Listed below are 6 crystals that contain oxygen with their mean nearest-neighbour distance and Young's modulus, as computed with SevenNet-0 in SevenNet 0.13.0.

```
crystal,structure,mean nearest-neighbour distance (Å),Young's modulus (GPa)
KYHf2O6,P4/mmm,2.204,212.7
KHf2BiO6,Amm2,2.146,160.8
Ca6TiO8,Fm-3m,2.216,153.7
MgTiO3,C2/c,1.874,127.3
ZrHf2NbO8,P-42m,2.048,107.6
Si2SnCO8,C2,1.563,67.6
```

The Young's modulus and the mean nearest-neighbour distance tend to increase together across the table. Although KYHf2O6 has a higher Young's modulus than Ca6TiO8 (212.7 GPa and 153.7 GPa), its mean nearest-neighbour distance of 2.204 Å is smaller than the 2.216 Å of Ca6TiO8. KYHf2O6 has the highest Young's modulus in the table, 212.7 GPa. The lowest value, 67.6 GPa, belongs to Si2SnCO8.